For 12 crystals that contain vanadium, minimum optical phonon frequency, Fermi velocity and bulk modulus were calculated with PBE using VASP and are tabulated below.

```json
[
  {"crystal": "TaVC2 (P4/mmm)", "min. optical phonon at Γ (cm⁻¹)": 196.4, "mean Fermi velocity (×10⁵ m/s)": 5.11, "bulk modulus (GPa)": 306.2},
  {"crystal": "VB2 (P6/mmm)", "min. optical phonon at Γ (cm⁻¹)": 469.1, "mean Fermi velocity (×10⁵ m/s)": 4.81, "bulk modulus (GPa)": 284.5},
  {"crystal": "VWN2 (P-6m2)", "min. optical phonon at Γ (cm⁻¹)": 202.3, "mean Fermi velocity (×10⁵ m/s)": 4.30, "bulk modulus (GPa)": 351.5},
  {"crystal": "TiVC2 (P4/mmm)", "min. optical phonon at Γ (cm⁻¹)": 278.2, "mean Fermi velocity (×10⁵ m/s)": 4.26, "bulk modulus (GPa)": 275.5},
  {"crystal": "TiVGe2 (Pmm2)", "min. optical phonon at Γ (cm⁻¹)": 83.6, "mean Fermi velocity (×10⁵ m/s)": 3.91, "bulk modulus (GPa)": 134.8},
  {"crystal": "VWN2 (Imm2)", "min. optical phonon at Γ (cm⁻¹)": 235.0, "mean Fermi velocity (×10⁵ m/s)": 3.84, "bulk modulus (GPa)": 355.9},
  {"crystal": "Ta2VMn (P2/m)", "min. optical phonon at Γ (cm⁻¹)": 111.6, "mean Fermi velocity (×10⁵ m/s)": 3.71, "bulk modulus (GPa)": 201.7},
  {"crystal": "VZn3 (Cu3Au type)", "min. optical phonon at Γ (cm⁻¹)": 146.4, "mean Fermi velocity (×10⁵ m/s)": 3.55, "bulk modulus (GPa)": 116.4},
  {"crystal": "NbVP2 (Imm2)", "min. optical phonon at Γ (cm⁻¹)": 192.0, "mean Fermi velocity (×10⁵ m/s)": 2.47, "bulk modulus (GPa)": 181.3},
  {"crystal": "TiVMnCo (P4mm)", "min. optical phonon at Γ (cm⁻¹)": 162.7, "mean Fermi velocity (×10⁵ m/s)": 2.25, "bulk modulus (GPa)": 196.8},
  {"crystal": "VRuSi (half-Heusler)", "min. optical phonon at Γ (cm⁻¹)": 199.6, "mean Fermi velocity (×10⁵ m/s)": 2.24, "bulk modulus (GPa)": 183.7},
  {"crystal": "VPd3 (Cu3Au type)", "min. optical phonon at Γ (cm⁻¹)": 131.5, "mean Fermi velocity (×10⁵ m/s)": 2.22, "bulk modulus (GPa)": 179.8}
]
```

In most cases a crystal with a higher bulk modulus also has a higher minimum optical phonon frequency. Compared with NbVP2, Ta2VMn has the higher bulk modulus (201.7 GPa against 181.3 GPa), yet its minimum optical phonon frequency of 111.6 cm⁻¹ is lower than the 192.0 cm⁻¹ of NbVP2. The bulk modulus is highest for VWN2 (Imm2) (355.9 GPa) and lowest for VZn3 (116.4 GPa).